We calculated the work function and mean nearest-neighbour distance for 15 films with (110) faces that contain copper and collected the results in the table below. The method was PBEsol, and the program was VASP.

\begin{tabular}{lrrrr}
\hline
crystal & crystal structure & film & work function (eV) & mean nearest-neighbour distance (Å) \\
\hline
NiCu(110) & CsCl type & 11.8 Å & 5.0 & 2.413 \\
CuTe(110) & rock salt & 7.6 Å & 4.8 & 2.610 \\
Al2CuAg(110) & P4mm & 4.0 Å & 4.4 & 2.597 \\
In4Cu(110) & Ccce & 11.0 Å & 4.1 & 2.661 \\
AlNi2Cu(110) & – & 8 Å, Cu at the surface & 4.9 & 2.401 \\
Al4Cu3Sn2(110) & – & 12 Å, Sn at the surface & 4.4 & 2.483 \\
YCu(110) & CsCl type & 7.3 Å & 3.2 & 2.880 \\
MgCuSb(110) & half-Heusler & 10.9 Å & 4.1 & 2.615 \\
Zr4CuAuPt2(110) & – & 9 Å, Au at the surface & 3.8 & 2.764 \\
Zr2CuPt(110) & P4/mmm & 4.7 Å & 3.8 & 2.670 \\
Al2NiCu(110) & P4/mmm & 6.1 Å & 4.8 & 2.465 \\
NiCu2Ag(110) & P4mm & 5.7 Å & 4.8 & 2.445 \\
AlNiCu2(110) & – & 8 Å, Ni at the surface & 4.7 & 2.415 \\
NiCuSi(110) & half-Heusler & 7.6 Å & 4.8 & 2.294 \\
AlCu(110) & P4/mmm & 18.0 Å & 4.5 & 2.562 \\
\hline
\end{tabular}

The mean nearest-neighbour distance was largest for YCu(110) at 2.880 Å and smallest for NiCuSi(110) at 2.294 Å. Next we compared the work function with the mean nearest-neighbour distance. Crystals with a larger work function mostly had a smaller mean nearest-neighbour distance, though not in every case. The trend did not hold for every pair. CuTe(110) had the larger work function (4.8 eV against 4.4 eV), yet its mean nearest-neighbour distance (2.610 Å) was larger than that of Al4Cu3Sn2(110) (2.483 Å).